In this experiment 15 films with (110) faces were calculated with r2SCAN in GPAW, and their band gap, ionisation energy, electron affinity and surface energy are set out below.

\begin{tabular}{lrrrrrr}
\hline
crystal & crystal structure & film & band gap (eV) & ionisation energy (eV) & electron affinity (eV) & surface energy (J/m²) \\
\hline
BP(110) & zinc blende & 16.0 Å & 0.6 & 5.685 & 5.1 & 2.1 \\
InAs(110) & zinc blende & 12.9 Å & 0.9 & 5.100 & 4.2 & 0.6 \\
InSb(110) & zinc blende & 4.6 Å & 1.3 & 5.013 & 3.7 & 0.4 \\
AlN(110) & rock salt & 10.0 Å & 1.6 & 4.719 & 3.2 & 3.5 \\
CaC2(110) & I4/mmm & 16.2 Å & 1.8 & 5.158 & 3.4 & 0.5 \\
Cs2PtBr6(110) & Fm-3m & 3.8 Å & 2.1 & 6.524 & 4.4 & 0.1 \\
GaCuSe2(110) & I-42d & 4.0 Å & 2.3 & 5.780 & 3.5 & 0.4 \\
Na2Se(110) & antifluorite & 9.7 Å & 2.6 & 4.790 & 2.2 & 0.4 \\
Sr2SeS(110) & P4/mmm & 15.5 Å & 2.8 & 4.777 & 1.9 & 0.4 \\
NaNO2(110) & Imm2 & 6.1 Å & 3.1 & 6.058 & 2.9 & 0.2 \\
MgSe(110) & zinc blende & 6.3 Å & 3.2 & 6.130 & 2.9 & 0.6 \\
LaVO4(110) & I4\_1/amd & 7.9 Å & 3.3 & 7.383 & 4.1 & 0.8 \\
SiGeO4(110) & C222\_1 & 14.9 Å & 5.0 & 8.593 & 3.6 & 1.1 \\
AlPO4(110) & C222\_1 & 10.2 Å & 6.0 & 8.493 & 2.5 & 1.1 \\
SiO2(110) & C222\_1 & 4.4 Å & 6.5 & 8.744 & 2.3 & 0.6 \\
\hline
\end{tabular}

On the whole, the ionisation energy is higher where the band gap is larger. An exception is Sr2SeS(110): its band gap is larger than that of BP(110) (2.8 eV against 0.6 eV), yet its ionisation energy is lower (4.777 eV against 5.685 eV).

The 5 crystals that contain oxygen have a mean ionisation energy of 7.854 eV, the remainder one of 5.368 eV. The highest ionisation energy belongs to SiO2(110) (8.744 eV) and the lowest to AlN(110) (4.719 eV).